This data set contains 10 crystals of space group P-3c1. For each, VASP with PBE+U provides the calculated lattice parameter c, volume per atom and maximum atomic spin moment.

```
crystal      c (Å)  volume per atom (Å³)  max. spin moment of an atom (μB)
V2Co4O9      13.78                 10.31                               2.7
Nb2Co4O9     14.27                 11.21                               2.7
MgCr2Si2O8   15.02                 12.59                               2.9
Cr4Tl2O9     14.29                 11.77                               3.0
BaFe2Ge2O8   16.54                 17.20                               4.2
CsFeW2O8     16.80                 20.54                               4.4
Nb2Mn2Zn2O9  14.62                 11.95                               4.6
Mn2Co2Sb2O9  14.10                 11.70                               4.6
Nb2Mn4O9     14.52                 12.18                               4.6
Nb2Mn2Cd2O9  14.54                 12.89                               4.6
```

As a rule, though not without exceptions, the volume per atom is larger where the lattice parameter c is larger. Nb2Co4O9 and Mn2Co2Sb2O9 run against this tendency: Nb2Co4O9 has the larger lattice parameter c (14.27 Å against 14.10 Å), yet its volume per atom is smaller (11.21 Å³ against 11.70 Å³).

At 20.54 Å³, the volume per atom of CsFeW2O8 is the largest in the table. V2Co4O9 sits at the other end with 10.31 Å³. The 3 crystals that contain cobalt have a mean volume per atom of 11.07 Å³. The others average 14.16 Å³.